Calculated mean nearest-neighbour distance and band gap of films that contain selenium

For 8 films that contain selenium, the mean nearest-neighbour distance and band gap were calculated with PBE, using VASP 6.6.1, and are summarised in the table.

```
crystal           crystal structure                     film  mean nearest-neighbour distance (Å)  band gap (eV)
FeCo2Se4(001)                  C2/m                   16.1 Å                                 2.31            0.0
Pt3Te2Se4(010)                 C2/m                    7.7 Å                                 2.51            0.0
Ta2SeC(11-20)                 P-6m2                    9.5 Å                                 2.29            0.0
Si4SeO7(010)                      –   9 Å, Se at the surface                                 1.64            0.7
Zr3Ti3Se4O8(001)                  –   8 Å, Se at the surface                                 2.07            1.0
ZnSe(10-10)                wurtzite                   14.0 Å                                 2.44            1.5
Zn2SeS(11-20)                   R3m                    7.9 Å                                 2.34            2.1
Si7Se2S12(110)                    –  14 Å, Se at the surface                                 2.14            2.1
```

The band gap and the mean nearest-neighbour distance do not appear to be related in any clear way here.